Calculated values of formation energy, product of resistivity and mean free path and Drude plasma energy for 9 crystals of space group Cmcm follow. Method: PBEsol. Program: VASP 6.6.1.

```
crystal  formation energy (eV/atom)  resistivity × mean free path (×10⁻¹⁶ Ω m²)  Drude plasma energy (eV)
TaB                           -0.87                                        14.0                       5.1
MgZn2                         -0.05                                        10.2                       7.6
TiAl2                         -0.35                                        13.7                       3.6
Rh2W                          -0.24                                         9.3                       4.7
TaGe                          -0.12                                        12.7                       4.2
Pt2W                          -0.37                                        17.3                       3.8
Al2Cu                         -0.06                                         6.2                       9.9
LaAu                          -0.79                                        16.4                       4.0
NiB                           -0.30                                        10.8                       5.0
```

Of these crystals, MgZn2 has the highest formation energy, at -0.05 eV/atom, and TaB the lowest formation energy, at -0.87 eV/atom. Formation energy and product of resistivity and mean free path tend to run opposite ways: a higher formation energy mostly means a smaller product of resistivity and mean free path. The tendency fails for Pt2W compared with TaB: formation energy -0.37 eV/atom against -0.87 eV/atom, yet product of resistivity and mean free path 17.3 ×10⁻¹⁶ Ω m² against 14.0 ×10⁻¹⁶ Ω m², so its product of resistivity and mean free path is larger despite its higher formation energy.